Below are calculated values for 10 crystals of space group Pmm2. The table gives the density and maximum zone-centre phonon frequency without LO shift, computed with PET-OMat-S in UPET. The calculations do not give the mean atomic mass. It is derived from the formula of each crystal. The calculations give no answer on whether all these crystals can be made. Some of them are only hypothetical.

| crystal | density (g/cm³) | mean atomic mass (u) | max. phonon at Γ, no LO shift (cm⁻¹) |
|---|---|---|---|
| Si3GeC2 | 3.74 | 30.2 | 755.82 |
| Ge2SeS | 4.74 | 64.1 | 224.54 |
| Nb4Zn3Al6Si3 | 5.47 | 50.9 | 373.38 |
| Ga4SbAs2N | 5.47 | 70.6 | 514.74 |
| ZrTiNb2Si4 | 5.56 | 54.7 | 385.78 |
| Hf2TiVO8 | 6.26 | 48.6 | 679.43 |
| In4CuAg3 | 8.45 | 105.8 | 153.80 |
| In2Co3Pd3Sn2 | 9.04 | 96.3 | 277.71 |
| ZrWN2 | 11.23 | 75.8 | 563.45 |
| In2NiAu4Sn | 12.24 | 149.4 | 164.22 |

The maximum zone-centre phonon frequency without LO shift is highest for Si3GeC2 (755.82 cm⁻¹) and lowest for In4CuAg3 (153.80 cm⁻¹). Crystals with a higher mean atomic mass mostly have a lower maximum zone-centre phonon frequency without LO shift. ZrWN2 and Nb4Zn3Al6Si3 go against this. ZrWN2 has a higher mean atomic mass (75.8 u against 50.9 u), yet its maximum zone-centre phonon frequency without LO shift is higher (563.45 cm⁻¹ against 373.38 cm⁻¹). The 3 crystals that contain indium have a mean maximum zone-centre phonon frequency without LO shift of 198.58 cm⁻¹. The others have a mean of 499.59 cm⁻¹.